## Results for point defects in crystals that contain magnesium: gap between filled and empty levels and defect formation energy

Calculated with r2SCAN in VASP, the gap between filled and empty levels and defect formation energy of 10 point defects in crystals that contain magnesium are collected in the table below.

```
crystal      crystal structure                                                     defect  gap between filled and empty levels (eV)  defect formation energy (eV)
MgZn2Cd3O6                P3m1          Cd-on-Zn antisite (site 1 of 2), cell of 36 atoms                                      0.42                          0.74
MgTiO3                       –                 Ti-on-Mg antisite, sheet, cell of 30 atoms                                      0.00                          0.74
LiMgAs            half-Heusler                        Li-on-Mg antisite, cell of 48 atoms                                      0.00                          0.95
MgZnSe2                   R-3m                           H interstitial, cell of 29 atoms                                      0.00                          1.52
MgPb2Se2S                P-3m1                                S vacancy, cell of 23 atoms                                      0.85                          2.44
MgSe                 rock salt                          Cu interstitial, cell of 55 atoms                                      0.00                          2.51
Mg3Cd3Te2S4                 Pm        S vacancy (next to 3 Cd and 1 Mg), cell of 23 atoms                                      0.98                          3.11
MgZn7O8                   Amm2                  O vacancy (site 1 of 5), cell of 31 atoms                                      2.15                          4.15
MgZn5O6                     Cm                  O vacancy (site 3 of 6), cell of 35 atoms                                      2.16                          4.66
MgZnSiO4                  Imma  O vacancy (next to 1 Mg, 1 Si and 2 Zn), cell of 27 atoms                                      1.75                          5.67
```

As a rule, a larger gap between filled and empty levels goes with a higher defect formation energy in this table, though not in every case. Not every pair follows this. For the Cd-on-Zn antisite in MgZn2Cd3O6, the gap between filled and empty levels is larger than for the H interstitial in MgZnSe2 (0.42 eV against 0.00 eV), but the defect formation energy is lower (0.74 eV against 1.52 eV). Here the defects carry no charge, and atoms are exchanged with the pure elements in computing their energies.